The table below lists the ionisation energy, electron affinity and minimum direct gap of 15 films with (10-10) faces, calculated with HSE06@PBE in GPAW 26.7.0. Relaxation of the crystal structures had been carried out with LDA beforehand.

| crystal | crystal structure | film | ionisation energy (eV) | electron affinity (eV) | minimum direct gap (eV) |
|---|---|---|---|---|---|
| Ga3As2N(10-10) | – | 10 Å, N at the surface | 5.095 | 4.49 | 0.6 |
| Al4SbAs3(10-10) | – | 14 Å, Sb at the surface | 4.748 | 3.49 | 1.5 |
| GaAs(10-10) | wurtzite | 13.7 Å | 5.185 | 3.57 | 1.6 |
| InP(10-10) | wurtzite | 10.7 Å | 5.491 | 3.69 | 1.8 |
| AlInS3(10-10) | P6_3/mmc | 13.5 Å | 6.165 | 4.34 | 1.8 |
| CdTe(10-10) | wurtzite | 15.7 Å | 5.594 | 3.67 | 1.9 |
| ZnS(10-10) | P6_3mc | 7.5 Å | 5.795 | 3.60 | 2.2 |
| GaP(10-10) | wurtzite | 9.9 Å | 5.622 | 3.53 | 2.2 |
| AlAs(10-10) | – | 14 Å, As at the surface | 5.724 | 3.58 | 2.4 |
| Al4As3P(10-10) | – | 14 Å, P at the surface | 5.875 | 3.61 | 2.5 |
| AlP(10-10) | wurtzite | 10.0 Å | 6.162 | 3.58 | 2.7 |
| GaInO3(10-10) | P6_3/mmc | 8.6 Å | 7.326 | 4.46 | 3.0 |
| MgS(10-10) | P6_3mc | 10.3 Å | 6.799 | 3.19 | 3.7 |
| K2BrCl(10-10) | R-3m | 7.6 Å | 5.998 | 2.17 | 3.8 |
| AlN(10-10) | wurtzite | 21.4 Å | 6.529 | 2.45 | 4.2 |

Where ionisation energy is higher, minimum direct gap is usually larger too. Compare AlInS3(10-10) with AlAs(10-10). The ionisation energy of AlInS3(10-10) is higher (6.165 eV against 5.724 eV), yet its minimum direct gap (1.8 eV) is smaller than that of AlAs(10-10) (2.4 eV). Splitting the table, the 5 crystals that contain arsenic average 1.7 eV in minimum direct gap, while the remaining ones average 2.7 eV.